### Volume per atom and density of crystals that contain aluminium from calculation

Calculations with r2SCAN+rVV10 in the unnamed code supply the volume per atom and density of the 12 crystals that contain aluminium gathered in the following table. Unlike the other columns, the mean atomic mass comes from the formula, not from the calculations.

| crystal | volume per atom (Å³) | mean atomic mass (u) | density (g/cm³) |
|---|---|---|---|
| AlB3N4 (Imm2) | 9.87 | 14 | 2.429 |
| Al2B4AsN5 (Cm) | 12.44 | 20 | 2.693 |
| AlSiTe (R-3m) | 27.12 | 61 | 3.728 |
| Ti3AlC (Pm-3m) | 14.39 | 37 | 4.213 |
| ScZnAlO4 (Imma) | 10.56 | 29 | 4.523 |
| AlBTeC (P3m1) | 15.21 | 44 | 4.842 |
| AlGaO3 (cubic perovskite) | 9.44 | 29 | 5.088 |
| Zn2AlAgTe4 (I-42m) | 29.16 | 97 | 5.523 |
| AlGa3O6 (R3) | 9.29 | 33 | 5.939 |
| Al3Rh2 (P-3m1) | 15.18 | 57 | 6.274 |
| AlGa4Co5 (P4/mmm) | 11.35 | 60 | 8.783 |
| Al2PtIr (Heusler) | 13.86 | 110 | 13.221 |

In general, a larger volume per atom goes together with a higher mean atomic mass, though not in every case. For Al2B4AsN5, the volume per atom of 12.44 Å³ exceeds the 9.29 Å³ of AlGa3O6, yet its mean atomic mass is lower, 20 u against 33 u, contrary to the trend. In the comparison of Ti3AlC with AlGa4Co5, the tendency is also broken. Here Ti3AlC shows the larger volume per atom, 14.39 Å³ as opposed to 11.35 Å³, but a mean atomic mass of 37 u that is lower than the 60 u of AlGa4Co5. For the 3 crystals that contain tellurium, the volume per atom averages 23.83 Å³, whereas the other crystals average 11.82 Å³. With 29.16 Å³, Zn2AlAgTe4 has the largest volume per atom in the table, and AlGa3O6 has the smallest, at 9.29 Å³.